Below are calculated values of maximum atomic spin moment and work function for 10 films with (11-20) faces. The calculations used PBEsol in VASP.

```
crystal              crystal structure                    film  max. spin moment of an atom (μB)  work function (eV)
Co2NiPd(11-20)                    R-3m                   6.4 Å                             1.871               4.651
MnTe(11-20)                  NiAs type                   6.2 Å                             3.758               4.434
ZnCo(11-20)                    WC type                   5.1 Å                             1.593               4.367
FeNi(11-20)                       R-3m                   7.4 Å                             2.916               4.343
CoAg(11-20)                    WC type                   9.3 Å                             1.794               4.325
Al3Co(11-20)                      R-3m                   5.6 Å                             0.975               4.292
Cr3Te2Se(11-20)                  P-6m2                   3.8 Å                             3.771               4.257
NaCrSe2(11-20)                    R-3m                   3.7 Å                             2.932               4.008
Ti3V10Mo2C10(11-20)                  –  7 Å, Mo at the surface                             0.374               3.974
Hf2CrCN2(11-20)                   P3m1                   9.5 Å                             1.807               3.539
```

In this set, the work function does not follow the maximum atomic spin moment in any clear way. Of all entries, Co2NiPd(11-20) shows the largest work function (4.651 eV). The smallest work function belongs to Hf2CrCN2(11-20) (3.539 eV). Split the table into the 3 crystals that contain chromium and the rest. The mean work function is 3.935 eV for the first group and 4.341 eV for the second.